### Defect formation energy and maximum shift of a host atom of selenium interstitials

This table gathers calculated values of defect formation energy and maximum shift of a host atom for 6 selenium interstitials. The calculations used SevenNet-l3i5+D3(BJ) and were run in SevenNet.

| crystal | crystal structure | defect | defect formation energy (eV) | max. shift of a host atom (Å) |
|---|---|---|---|---|
| Zn6Te3Se2S | Pm | Se interstitial, cell of 25 atoms | 1.45 | 1.145 |
| Se | P3_221 | Se interstitial, cell of 28 atoms | 0.95 | 1.063 |
| W3Se2S4 | P3m1 | Se interstitial, cell of 37 atoms | 2.88 | 1.613 |
| SiSe2 | Ibam | Se interstitial, cell of 49 atoms | 1.35 | 1.012 |
| ZrTiSe2S2 | P3m1 | Se interstitial, −3% biaxial strain in the (0001) plane, cell of 25 atoms | 0.88 | 0.157 |
| InSe | P6_3/mmc | Se interstitial, −4.5% biaxial strain in the (0001) plane, cell of 33 atoms | 1.03 | 1.015 |

The maximum shift of a host atom is largest for the Se interstitial in W3Se2S4 (1.613 Å) and smallest for the Se interstitial in ZrTiSe2S2 (0.157 Å). The defect formation energy and the maximum shift of a host atom broadly rise together: where the defect formation energy is higher, the maximum shift of a host atom is mostly larger. An exception appears for the Se interstitial in SiSe2 and the Se interstitial in Se, where the Se interstitial in SiSe2 has the higher defect formation energy (1.35 eV against 0.95 eV) but a smaller maximum shift of a host atom (1.012 Å against 1.063 Å).